Calculated ionisation energy and minimum direct gap for 20 films with (100) faces (PW91, VASP 6.6.1). Geometries: taken from a prior relaxation with PBEsol.

| crystal | crystal structure | film | ionisation energy (eV) | minimum direct gap (eV) |
|---|---|---|---|---|
| Sr2Ca2SiGe(100) | Pmn2_1 | 9.8 Å | 2.88 | 0.3 |
| HgGeSe2(100) | Pmn2_1 | 9.8 Å | 5.26 | 0.6 |
| In3SbP2(100) | I-4m2 | 8.6 Å | 4.72 | 0.7 |
| Si3C(100) | Pmn2_1 | 10.0 Å | 4.89 | 0.8 |
| GaIn2As3(100) | I-4m2 | 8.4 Å | 4.89 | 0.9 |
| Sc2AlN3(100) | Cmc2_1 | 10.6 Å | 2.75 | 0.9 |
| MgHg2SeS2(100) | I-4m2 | 6.3 Å | 5.45 | 1.1 |
| AlB2N3(100) | I-4m2 | 8.1 Å | 5.39 | 1.4 |
| LiAlBr4(100) | Cmmm | 8.4 Å | 6.18 | 1.5 |
| SnSiO4(100) | P-42_1m | 8.9 Å | 7.68 | 2.0 |
| AlNO4(100) | P2_1 | 11.6 Å | 7.41 | 2.0 |
| SnO2(100) | rutile | 4.8 Å | 8.10 | 2.0 |
| HfTiO4(100) | C2/m | 10.0 Å | 6.06 | 2.1 |
| TiO2(100) | rutile | 9.2 Å | 7.75 | 2.4 |
| ZrTiO4(100) | Pmma | 9.7 Å | 6.48 | 2.6 |
| Ba2CaB2O6(100) | C2/m | 12.6 Å | 4.07 | 3.0 |
| SiGeN2O(100) | P2_1 | 9.6 Å | 6.81 | 3.0 |
| ZrHfO4(100) | P2_1 | 10.1 Å | 7.13 | 3.5 |
| Sc2O3(100) | C2/m | 5.6 Å | 6.40 | 3.8 |
| SiO2(100) | P4_12_12 | 5.0 Å | 8.65 | 5.7 |

There is a general tendency here for a larger minimum direct gap to go with a higher ionisation energy. Ba2CaB2O6(100) goes against this: its minimum direct gap is larger than that of LiAlBr4(100) (3.0 eV against 1.5 eV), yet its ionisation energy of 4.07 eV is lower than the 6.18 eV of LiAlBr4(100). For the 11 entries that contain oxygen, the mean ionisation energy comes to 6.96 eV, against 4.71 eV for the others.